### Maximum atomic spin moment, distance to the site's neighbours and change in volume per atom for point defects in crystals that contain phosphorus

We calculated maximum atomic spin moment, distance to the site's neighbours and change in volume per atom for 9 point defects in crystals that contain phosphorus. The method was PBE. The program was the unnamed code. The results are listed below.

| crystal | crystal structure | defect | max. spin moment of an atom (μB) | mean distance to neighbours (Å) | change in volume (%) |
|---|---|---|---|---|---|
| Mn2P | P-62m | 16.7% B | 2.4 | 2.29 | -2.981 |
| KCrP2S7 | C2 | 7.14% As | 2.6 | 2.29 | 0.601 |
| TaNb2P3 | P-6m2 | Mn-doped, cell of 24 atoms | 1.8 | 2.49 | -1.486 |
| LaFe4P12 | Im-3 | 12.5% Mn | 2.0 | 2.33 | 1.056 |
| ScPO4 | I-4 | Zn-doped, cell of 24 atoms | 0.1 | 1.93 | -7.686 |
| Fe3P | I-4 | 12.5% S | 2.2 | 2.31 | 0.034 |
| GdPd2P2 | I4/mmm | Ni-doped, cell of 25 atoms | 6.9 | 2.33 | -1.424 |
| Li2PNO6 | R32 | 7.14% Pt | 0.7 | 2.38 | 1.717 |
| BiPO5 | Cc | Ge-doped, cell of 42 atoms | 0.1 | 2.33 | -1.418 |

No clear trend links maximum atomic spin moment and distance to the site's neighbours in these data.